# Films with (10-10) faces and their mean nearest-neighbour distance and surface energy

Below, 8 films with (10-10) faces are compared by their mean nearest-neighbour distance and surface energy. Every entry is a calculated result, obtained with PET-OMAD-S in UPET 0.3.1.

```
crystal,crystal structure,film,mean nearest-neighbour distance (Å),surface energy (J/m²)
AuSn(10-10),NiAs type,7.5 Å,2.766,0.65
PdIr5(10-10),P-3m1,9.4 Å,2.629,2.86
SrLi4P2(10-10),R-3m,6.1 Å,2.463,0.99
WMoSi2(10-10),P-3m1,8.1 Å,2.459,2.31
TaMoN2(10-10),P-3m1,10.0 Å,2.131,1.94
MgZrN2(10-10),R-3m,4.7 Å,2.072,2.63
Hf2TiN3(10-10),P-3m1,8.1 Å,2.071,2.87
TiTaC2(10-10),R-3m,5.4 Å,2.018,4.14
```

In general, the mean nearest-neighbour distance falls as the surface energy rises, though not in every case. PdIr5(10-10) and TaMoN2(10-10) run against this tendency. PdIr5(10-10) has the higher surface energy (2.86 J/m² against 1.94 J/m²), yet its mean nearest-neighbour distance is larger (2.629 Å against 2.131 Å). The surface energy ranges from 0.65 J/m² for AuSn(10-10) to 4.14 J/m² for TiTaC2(10-10).